Calculated maximum atomic spin moment and gap between filled and empty levels of point defects in crystals that contain germanium

For 8 point defects in crystals that contain germanium we have calculated the maximum atomic spin moment and gap between filled and empty levels with PBE, using GPAW, and the results are collected in the following table. The geometry of each crystal comes from an earlier relaxation with PBEsol, which is a different method from the one used here.

```
crystal    crystal structure                                               defect  max. spin moment of an atom (μB)  gap between filled and empty levels (eV)
SiGeSn2O8               Cmm2           Sn vacancy (site 1 of 2), cell of 23 atoms                               0.4                                      0.00
SiGe5N8                   Pm           Ge vacancy (site 4 of 5), cell of 27 atoms                               0.4                                      0.00
In2SiGeO7                 Cm                         In vacancy, cell of 32 atoms                               0.3                                      0.00
Ge3N4                   P31c           Ge vacancy (site 1 of 2), cell of 27 atoms                               0.3                                      0.00
Si2GeO6                   C2                                              4.17% N                               0.3                                      1.07
GeSeS                     Cc                                             12.5% Sb                               0.3                                      0.08
Si5GeN8                  I-4  N vacancy (next to 1 Ge and 2 Si), cell of 27 atoms                               0.2                                      0.25
GeO2                  P3_121                            H-doped, cell of 27 atoms                               0.2                                      0.41
```

The maximum atomic spin moment tends to run against the gap between filled and empty levels. Crystals whose gap between filled and empty levels is larger mostly show a smaller maximum atomic spin moment, though not in every case. Compare Si2GeO6 with 4.17% N with the N vacancy in Si5GeN8. The gap between filled and empty levels is 1.07 eV for Si2GeO6 with 4.17% N and 0.25 eV for the N vacancy in Si5GeN8, so that of Si2GeO6 with 4.17% N is larger. Even so, the maximum atomic spin moment of Si2GeO6 with 4.17% N, 0.3 μB, is larger than that of the N vacancy in Si5GeN8, 0.2 μB.